### Crystals of space group Pmm2 that contain tin and their calculated minimum optical phonon frequency, volume per atom and maximum zone-centre phonon frequency without LO shift

The table below lists the minimum optical phonon frequency, volume per atom and maximum zone-centre phonon frequency without LO shift of 7 crystals of space group Pmm2 that contain tin, all calculated with PBEsol in the unnamed plane-wave code.

```json
[
  {"crystal": "SnPbTeS", "min. optical phonon at Γ (cm⁻¹)": -115.3, "volume per atom (Å³)": 29.15, "max. phonon at Γ, no LO shift (cm⁻¹)": 148},
  {"crystal": "VGe2Sn", "min. optical phonon at Γ (cm⁻¹)": -106.9, "volume per atom (Å³)": 22.39, "max. phonon at Γ, no LO shift (cm⁻¹)": 327},
  {"crystal": "SrHfTiSnO6", "min. optical phonon at Γ (cm⁻¹)": -52.5, "volume per atom (Å³)": 13.20, "max. phonon at Γ, no LO shift (cm⁻¹)": 788},
  {"crystal": "Ca2TiSnO6", "min. optical phonon at Γ (cm⁻¹)": 30.2, "volume per atom (Å³)": 12.52, "max. phonon at Γ, no LO shift (cm⁻¹)": 793},
  {"crystal": "CuAgSn2", "min. optical phonon at Γ (cm⁻¹)": 36.0, "volume per atom (Å³)": 20.93, "max. phonon at Γ, no LO shift (cm⁻¹)": 203},
  {"crystal": "Ge7Sn", "min. optical phonon at Γ (cm⁻¹)": 54.3, "volume per atom (Å³)": 24.23, "max. phonon at Γ, no LO shift (cm⁻¹)": 276},
  {"crystal": "La2Al3Sn", "min. optical phonon at Γ (cm⁻¹)": 61.9, "volume per atom (Å³)": 25.21, "max. phonon at Γ, no LO shift (cm⁻¹)": 401}
]
```

- The volume per atom is largest for SnPbTeS, at 29.15 Å³, and smallest for Ca2TiSnO6, at 12.52 Å³.
- In general, a higher maximum zone-centre phonon frequency without LO shift goes along with a smaller volume per atom in this set.
- The tendency does not hold for every pair. La2Al3Sn has the higher maximum zone-centre phonon frequency without LO shift (401 cm⁻¹ against 203 cm⁻¹ for CuAgSn2), yet its volume per atom of 25.21 Å³ is larger than that of CuAgSn2, at 20.93 Å³.

In the phonon table, negative frequencies stand for imaginary modes, and their presence means that the structure is not stable in the form given here.